# Table of change in volume per atom and distance to the site's neighbours for point defects in crystals that contain germanium

Below are 9 point defects in crystals that contain germanium. For each, the change in volume per atom and distance to the site's neighbours were calculated with PBE, using GPAW.

| crystal | crystal structure | defect | change in volume (%) | mean distance to neighbours (Å) |
|---|---|---|---|---|
| SiGe4Sn | P3m1 | Sb-doped, cell of 24 atoms | 3.3 | 2.72 |
| GeSnTeSe | R3m | 25% Br | 2.8 | 3.11 |
| NiPtGe | I-4m2 | 20% Zn | 2.2 | 2.65 |
| Si3GeSn4 | Pm | 25% Sb | 1.7 | 2.76 |
| Si5Ge6Sn | P31m | Sb-doped, cell of 36 atoms | 1.6 | 2.69 |
| Ge | diamond | 3.12% As | 1.1 | 2.55 |
| Mo5Ge3 | I4/mcm | 16.7% As | 0.1 | 2.65 |
| SiGe2 | Cmcm | B-doped, cell of 24 atoms | −3.7 | 2.14 |
| SiGe2Sn3 | P3m1 | N-doped, cell of 24 atoms | −3.9 | 2.27 |

On the whole, the change in volume per atom is larger where the distance to the site's neighbours is larger. This is a tendency, not a law. Not every pair follows this. Sb-doped Si5Ge6Sn has a distance to the site's neighbours of 2.69 Å, and NiPtGe with 20% Zn one of 2.65 Å. The change in volume per atom of Sb-doped Si5Ge6Sn is smaller, however, at 1.6 % compared with 2.2 %. The change in volume per atom spans a range from −3.9 % for N-doped SiGe2Sn3 to 3.3 % for Sb-doped SiGe4Sn.